The electron affinity, ionisation energy, surface energy and band gap of films that contain arsenic

We calculated the electron affinity, ionisation energy, surface energy and band gap of 19 films that contain arsenic using PBEsol as implemented in the unnamed code. The table below collects the values.

| crystal | crystal structure | film | electron affinity (eV) | ionisation energy (eV) | surface energy (J/m²) | band gap (eV) |
|---|---|---|---|---|---|---|
| Al4GaAsP4(11-20) | R3m | 5.8 Å | 5.20 | 5.535 | 0.982 | 0.332 |
| AlGa4As3P2(100) | I-4m2 | 5.9 Å | 5.03 | 5.195 | 0.829 | 0.169 |
| AlGa4As4P(010) | Cm | 6.0 Å | 4.97 | 5.160 | 0.793 | 0.186 |
| Ga2In3As3P2(11-20) | R3m | 6.2 Å | 4.71 | 5.088 | 0.637 | 0.381 |
| In3AsP2(11-20) | P3m1 | 6.3 Å | 4.63 | 5.114 | 0.670 | 0.487 |
| Ga2AsP(11-20) | P3m1 | 5.9 Å | 4.61 | 5.468 | 0.724 | 0.855 |
| BeSnAs2(110) | I-42d | 7.9 Å | 4.55 | 4.959 | 0.839 | 0.408 |
| Ga2AsN(11-20) | P3m1 | 5.4 Å | 4.39 | 5.165 | 0.451 | 0.771 |
| Ga3InSbAs3(010) | Cm | 10.4 Å | 4.22 | 4.837 | 0.553 | 0.621 |
| AlInSbAs(11-20) | P3m1 | 13.0 Å | 4.14 | 4.922 | 0.514 | 0.780 |
| GaIn2AsP2(010) | Cc | 12.3 Å | 4.13 | 5.136 | 0.667 | 1.002 |
| Ga3SbAsP(11-20) | P3m1 | 8.1 Å | 4.07 | 4.881 | 0.580 | 0.809 |
| AlAs(10-10) | wurtzite | 13.9 Å | 3.95 | 5.361 | 0.709 | 1.408 |
| Al4GaSbAs4(11-20) | R3m | 4.1 Å | 3.78 | 5.440 | 0.599 | 1.664 |
| Ga4InAs5(11-20) | R3m | 4.1 Å | 3.71 | 5.221 | 0.510 | 1.511 |
| GaInAs2(11-20) | R3m | 4.2 Å | 3.65 | 5.199 | 0.471 | 1.551 |
| ZnInAsTe(11-20) | R3m | 4.3 Å | 3.58 | 5.201 | 0.374 | 1.622 |
| KNa2AsO4(100) | I-42m | 5.7 Å | 2.50 | 5.873 | 0.461 | 3.369 |
| Ba2CdAs2(100) | Cmc2_1 | 4.6 Å | 1.56 | 2.598 | 0.607 | 1.040 |

Broadly, the crystals with the larger electron affinities were also those with the higher surface energies. The tendency did not hold for Ga2AsN(11-20) and Ba2CdAs2(100). Although Ga2AsN(11-20) had the larger electron affinity, 4.39 eV against 1.56 eV, its surface energy was lower (0.451 J/m² against 0.607 J/m²). The mean surface energy was 0.735 J/m² for the 8 crystals that contain phosphorus and 0.553 J/m² for the remainder.